Given: the outward shift of the neighbours and maximum shift of a host atom of 16 antimony vacancies, as calculated with r2SCAN+D3(BJ) in VASP 6.6.1.

| crystal | crystal structure | defect | mean outward shift of neighbours (Å) | max. shift of a host atom (Å) |
|---|---|---|---|---|
| BiSb3Te6 | R3m | Sb vacancy (site 2 of 3), cell of 29 atoms | -0.01 | 0.122 |
| BiSb5Te9 | P3m1 | Sb vacancy (site 3 of 5), cell of 44 atoms | -0.03 | 0.167 |
| Sb2Te3 | R-3m | Sb vacancy, cell of 34 atoms | -0.04 | 0.172 |
| ScSb3Te2Se4 | R3m | Sb vacancy (site 2 of 3), cell of 29 atoms | -0.07 | 0.192 |
| Sb4Te5Se | C2/m | Sb vacancy (next to 1 Se and 5 Te), cell of 29 atoms | -0.02 | 0.221 |
| BiSbTe2Se | R3m | Sb vacancy (site 1 of 2), cell of 29 atoms | 0.00 | 0.232 |
| Sb4Te3Se3 | P-1 | Sb vacancy (next to 2 Se and 4 Te), cell of 29 atoms | -0.01 | 0.252 |
| BiSb3Se6 | R3m | Sb vacancy (site 2 of 3), cell of 29 atoms | 0.04 | 0.327 |
| Sb2Se3 | Pnma | Sb vacancy (6-fold site), cell of 39 atoms | -0.05 | 0.393 |
| Bi3Sb3Se4S2 | P3m1 | Sb vacancy (site 3 of 3), cell of 35 atoms | 0.05 | 0.472 |
| SbS | P-3m1 | Sb vacancy (site 1 of 3), cell of 35 atoms | 0.07 | 0.475 |
| BiSb3Te3Se3 | Cm | Sb vacancy (next to 4 Se and 2 Te), cell of 29 atoms | 0.10 | 0.558 |
| Sb4Se3S3 | P2_1/m | Sb vacancy (next to 3 S and 3 Se), cell of 39 atoms | 0.06 | 0.563 |
| ScSb3Te4Se2 | Pm | Sb vacancy (site 2 of 3), cell of 29 atoms | 0.13 | 0.624 |
| BiSb5Te5S4 | Cm | Sb vacancy (site 3 of 5), cell of 29 atoms | -0.02 | 0.755 |
| SbAsS3 | C2/m | Sb vacancy, cell of 29 atoms | 0.12 | 0.809 |

Crystals with a larger maximum shift of a host atom mostly have a larger outward shift of the neighbours. Compare the Sb vacancy in Sb2Se3 and the Sb vacancy in BiSb3Te6: the Sb vacancy in Sb2Se3 has the larger maximum shift of a host atom (0.393 Å, 0.122 Å), but the smaller outward shift of the neighbours (-0.05 Å, -0.01 Å).

The maximum shift of a host atom ranges from 0.122 Å for the Sb vacancy in BiSb3Te6 to 0.809 Å for the Sb vacancy in SbAsS3. Split the table: 5 crystals contain sulfur, with a mean maximum shift of a host atom of 0.615 Å. The others average 0.296 Å.